This covers 8 tantalum vacancies in crystals that contain nitrogen. For each one the table gives density of states near the Fermi level, defect formation energy and outward shift of the neighbours, calculated with PBEsol in VASP.

\begin{tabular}{lrrrrr}
\hline
crystal & crystal structure & defect & DOS within 0.4 eV of the Fermi level (states/eV per atom) & defect formation energy (eV) & mean outward shift of neighbours (Å) \\
\hline
TaWMo2N4 & P2/m & Ta vacancy, cell of 31 atoms & 0.42 & 1.80 & 0.001 \\
Ta6CN2 & P312 & Ta vacancy, cell of 26 atoms & 0.38 & 3.87 & 0.013 \\
TaN & P-62m & Ta vacancy (3-fold site), cell of 35 atoms & 0.20 & 4.60 & 0.029 \\
TaNbN2 & P-6 & Ta vacancy (3-fold site), cell of 35 atoms & 0.22 & 4.94 & 0.034 \\
Ta2NbN3 & P-6 & Ta vacancy (6-fold site), cell of 35 atoms & 0.20 & 4.41 & 0.069 \\
Ta4NbN5 & P-6m2 & Ta vacancy (site 2 of 2), cell of 39 atoms & 0.21 & 3.95 & 0.072 \\
ZrTaN2 & P-6m2 & Ta vacancy, cell of 35 atoms & 0.35 & 3.16 & 0.115 \\
TaNbCN & P3m1 & Ta vacancy, cell of 35 atoms & 0.53 & 2.58 & 0.132 \\
\hline
\end{tabular}

The Ta vacancy in TaWMo2N4 has the lowest defect formation energy here, 1.80 eV. At the other end is the Ta vacancy in TaNbN2, with 4.94 eV. If you sort by density of states near the Fermi level, the defect formation energy mostly drops as you go. A higher density of states near the Fermi level tends to mean a lower defect formation energy. The Ta vacancy in TaNbN2 and the Ta vacancy in Ta2NbN3 go against this. The Ta vacancy in TaNbN2 has the higher density of states near the Fermi level of the two (0.22 states/eV per atom against 0.20 states/eV per atom), but its defect formation energy is higher: 4.94 eV against 4.41 eV.

All defects here are neutral, and the energies refer to exchange of atoms with the pure elements.